For 8 crystals that contain oxygen, the minimum direct gaps were computed at the SCAN level with VASP 6.6.1. The table gives the results. Structures used here come from earlier relaxations with r2SCAN. The mean atomic mass is not a result of the calculations. It follows directly from the formula.

\begin{tabular}{lrrr}
\hline
crystal & structure & minimum direct gap (eV) & mean atomic mass (u) \\
\hline
TaAlO4 & P2/c & 4.4 & 45 \\
Lu2TaNbO8 & P2 & 4.1 & 63 \\
LaAl2BiO6 & P4/mmm & 3.6 & 50 \\
ScTaO4 & Pc & 3.5 & 48 \\
Ba2CaWO6 & I4/m & 3.2 & 59 \\
SnSiO4 & Pmma & 3.0 & 35 \\
Cs2O & R-3m & 1.8 & 94 \\
WMoO6 & P4/nmm & 0.4 & 47 \\
\hline
\end{tabular}

Knowing the mean atomic mass of a crystal here says little about its minimum direct gap. Averaged over the 3 crystals that contain tantalum, the minimum direct gap is 4.0 eV. The remaining crystals average 2.4 eV.